Computed volume per atom, density and Fermi velocity of crystals of two elements

Listed here are 9 crystals of two elements together with their volume per atom, density and Fermi velocity, each obtained from an r2SCAN+SOC calculation in the unnamed plane-wave code.

```
crystal             volume per atom (Å³)  density (g/cm³)  mean Fermi velocity (×10⁵ m/s)
TiIn2 (I4/mmm)                    21.067             7.29                             4.0
WN (wurtzite)                     11.672            14.07                             3.8
AlCo (CsCl type)                  11.254             6.34                             3.2
HfAg (P4/nmm)                     19.273            12.34                             4.7
InP (rock salt)                   20.703             5.85                             7.0
TcO3 (ReO3 type)                  13.002             4.66                             7.8
TiPd (Pmma)                       15.433             8.30                             3.2
TaPt3 (Cu3Au type)                15.630            20.35                             2.5
VN (rock salt)                     8.614             6.26                             4.4
```

No crystal here exceeds TcO3 in Fermi velocity, and none falls below TaPt3, whose value of 2.5 ×10⁵ m/s compares with 7.8 ×10⁵ m/s for TcO3. There is a broad tendency for the density to move opposite to the Fermi velocity, so that a higher Fermi velocity mostly comes with a lower density. Not every pair follows it, however. For HfAg the Fermi velocity is 4.7 ×10⁵ m/s and for AlCo it is 3.2 ×10⁵ m/s, so HfAg has the higher Fermi velocity, but its density of 12.34 g/cm³ is higher than the 6.34 g/cm³ found for AlCo.